What follows is a table of density and volume per atom for 11 crystals of space group P-1, computed with PET-MAD-S 1.6+D3(BJ) in UPET. The mean atomic mass column did not need any calculation, since it comes straight from the chemical formula.

```json
[
  {"crystal": "HgH4C3NCl2", "density (g/cm³)": 3.6, "volume per atom (Å³)": 13.800, "mean atomic mass (u)": 30},
  {"crystal": "HgH4C3I2N", "density (g/cm³)": 4.3, "volume per atom (Å³)": 17.735, "mean atomic mass (u)": 46},
  {"crystal": "H6C13S4", "density (g/cm³)": 1.6, "volume per atom (Å³)": 12.823, "mean atomic mass (u)": 13},
  {"crystal": "H15C14SO", "density (g/cm³)": 1.3, "volume per atom (Å³)": 9.450, "mean atomic mass (u)": 7},
  {"crystal": "HgH4C3Br2N", "density (g/cm³)": 4.1, "volume per atom (Å³)": 15.194, "mean atomic mass (u)": 38},
  {"crystal": "YScN2", "density (g/cm³)": 5.2, "volume per atom (Å³)": 12.915, "mean atomic mass (u)": 40},
  {"crystal": "ZrHfCl8", "density (g/cm³)": 3.4, "volume per atom (Å³)": 27.300, "mean atomic mass (u)": 55},
  {"crystal": "H6C14SN2OF2", "density (g/cm³)": 1.6, "volume per atom (Å³)": 11.286, "mean atomic mass (u)": 11},
  {"crystal": "La4LuSc3O12", "density (g/cm³)": 6.5, "volume per atom (Å³)": 13.410, "mean atomic mass (u)": 53},
  {"crystal": "RuP3", "density (g/cm³)": 5.3, "volume per atom (Å³)": 15.134, "mean atomic mass (u)": 48},
  {"crystal": "SnAs2H22C16Br6F2", "density (g/cm³)": 2.5, "volume per atom (Å³)": 13.698, "mean atomic mass (u)": 20}
]
```

The mean atomic mass and the volume per atom mostly move together in this table, with a higher mean atomic mass usually meaning a larger volume per atom. Compare La4LuSc3O12 with HgH4C3Br2N: the mean atomic mass is 53 u for La4LuSc3O12 and 38 u for HgH4C3Br2N, so La4LuSc3O12 has the higher mean atomic mass. Even so, its volume per atom of 13.410 Å³ is smaller than the 15.194 Å³ of HgH4C3Br2N.